Listed here are the substitution energy and density of states near the Fermi level of 9 point defects in crystals that contain germanium, each value calculated with r2SCAN in GPAW.

| crystal | crystal structure | defect | substitution energy (eV) | DOS within 0.4 eV of the Fermi level (states/eV per atom) |
|---|---|---|---|---|
| Ge5C | I-4m2 | Al-doped, cell of 30 atoms | -2.86 | 0.137 |
| Si2GeSnC2 | P3m1 | B-doped, cell of 24 atoms | -0.85 | 0.072 |
| SrPd2Ge2 | I4/mmm | Ga-doped, cell of 25 atoms | -0.12 | 0.510 |
| Ti4Co7Ge6 | Im-3m | Ga-doped, cell of 34 atoms | 0.07 | 0.665 |
| Si2GeC | P3m1 | N-doped, cell of 32 atoms | 0.10 | 0.147 |
| Si2Ge5Sn | P3m1 | As-doped, cell of 32 atoms | 0.16 | 0.153 |
| SiGe3Sn2 | P3m1 | In-doped, cell of 24 atoms | 0.24 | 0.136 |
| Si5Ge2C3 | Cm | P-doped, cell of 30 atoms | 0.32 | 0.120 |
| Ge | Pm-3m | Si-doped, cell of 32 atoms | 0.53 | 0.436 |

No crystal here has a substitution energy above that of Si-doped Ge (0.53 eV) or below that of Al-doped Ge5C (-2.86 eV). Sorting the crystals by substitution energy does not bring their density of states near the Fermi level into any recognisable order. Separating out the 4 crystals that contain carbon gives a mean substitution energy of -0.82 eV for them and 0.18 eV for the rest. All defects are treated as neutral. Their energies refer to exchange of atoms with the pure elements.